## Films that contain oxygen: electron affinity and band gap

Here we consider 13 films that contain oxygen and report their electron affinity and band gap, which were calculated at the PBE0@PBE level with GPAW. The structures used here had previously been relaxed with r2SCAN.

```
crystal          crystal structure    film  electron affinity (eV)  band gap (eV)
Al2SiGeO7(010)                  Cm   3.9 Å                   3.691          3.763
BaMgC2O6(11-20)               R-3m  10.1 Å                   1.609          6.724
Ta2O5(010)                    Cmmm  19.5 Å                   3.712          3.501
LaLuO3(100)                 P2_1/m  11.9 Å                   1.322          5.648
SnSiO4(010)                   Cmmm   6.4 Å                   5.023          4.219
LaTaO4(010)                   P2/c   5.7 Å                   1.242          7.083
RbBrO3(11-20)                  R3m   6.1 Å                   1.237          6.846
Ge2N2O(110)                 Cmc2_1  19.7 Å                   3.532          4.367
MgSb2O6(100)              P4_2/mnm   4.7 Å                   5.555          4.215
HfO2(001)                     Pbca   5.1 Å                   3.162          5.707
AgReO4(001)                 I4_1/a  11.6 Å                   4.402          4.491
NaNO2(010)                    Imm2  13.6 Å                   3.319          4.635
ZrSiO4(110)               I4_1/amd   7.0 Å                   2.456          6.955
```

Crystals with a larger band gap tend to have a smaller electron affinity. Among the departures from this tendency is SnSiO4(010). Its band gap of 4.219 eV exceeds the 3.763 eV of Al2SiGeO7(010), whereas its electron affinity (5.023 eV) is larger than the 3.691 eV found for Al2SiGeO7(010).

With band gaps of 5.648 eV and 5.707 eV, LaLuO3(100) and HfO2(001) are almost alike in this respect, but their electron affinities, 1.322 eV and 3.162 eV, are clearly apart. At one end of the range stands LaTaO4(010), with a band gap of 7.083 eV, and at the other Ta2O5(010), with 3.501 eV.